Minimum direct gaps of crystals that contain caesium

The table below lists the minimum direct gaps of 9 crystals that contain caesium, which I calculated with r2SCAN+rVV10 in VASP. All structures had been relaxed with PBE first, and the calculations here were done on those. Unlike the other columns, the mean atomic mass came from the formula alone.

| crystal | structure | mean atomic mass (u) | minimum direct gap (eV) |
|---|---|---|---|
| Cs4CdHgTe2 | R-3m | 137 | 2.0 |
| CsPbBr3 | cubic perovskite | 116 | 2.1 |
| Cs2Se3 | Cmc2_1 | 101 | 1.1 |
| Cs4P3Br3 | Cm | 86 | 2.3 |
| Cs2LaAgCl6 | Fm-3m | 73 | 4.1 |
| Cs2HF | R-3m | 71 | 3.8 |
| CsRbLi4Br6 | C2/m | 60 | 4.8 |
| CsBiF6 | R-3 | 57 | 3.4 |
| CsLiH4SO5 | Cm | 21 | 5.3 |

The minimum direct gap and the mean atomic mass tended to move in opposite directions: where the minimum direct gap was larger, the mean atomic mass was mostly lower. One exception was Cs2LaAgCl6: its minimum direct gap was larger than that of CsBiF6 (4.1 eV against 3.4 eV), yet its mean atomic mass was higher (73 u against 57 u). The minimum direct gap ranged from 1.1 eV for Cs2Se3 up to 5.3 eV for CsLiH4SO5.